## Calculated density of states near the Fermi level and maximum atomic spin moment for cobalt vacancies

Calculations with PBEsol in VASP gave density of states near the Fermi level and maximum atomic spin moment for 8 cobalt vacancies, as tabulated below.

| crystal | crystal structure | defect | DOS within 0.4 eV of the Fermi level (states/eV per atom) | max. spin moment of an atom (μB) |
|---|---|---|---|---|
| HfCo2 | cubic Laves | Co vacancy, cell of 23 atoms | 1.295 | 0.4 |
| FeCo6Pt | P4/mmm | Co vacancy (next to 8 Co and 4 Pt), cell of 31 atoms | 1.211 | 2.5 |
| AlCo2 | P-3m1 | Co vacancy (next to 8 Co), cell of 35 atoms | 1.002 | 1.7 |
| Fe2CoNiB2 | Fmm2 | Co vacancy, cell of 35 atoms | 0.912 | 1.8 |
| Mn2Co2N | Cmmm | Co vacancy, cell of 24 atoms | 0.880 | 2.5 |
| Al9Co7 | Pm-3m | Co vacancy (site 2 of 3), cell of 31 atoms | 0.543 | 0.2 |
| Al5Co2Cu2Pt | P4mm | Co vacancy (site 2 of 2), cell of 39 atoms | 0.386 | 0.5 |
| Al2Co3GeO8 | Imm2 | Co vacancy (4-fold site), cell of 27 atoms | 0.365 | 2.4 |

Across these crystals, density of states near the Fermi level and maximum atomic spin moment vary without a clear connection. Density of states near the Fermi level is highest for the Co vacancy in HfCo2 (1.295 states/eV per atom) and lowest for the Co vacancy in Al2Co3GeO8 (0.365 states/eV per atom).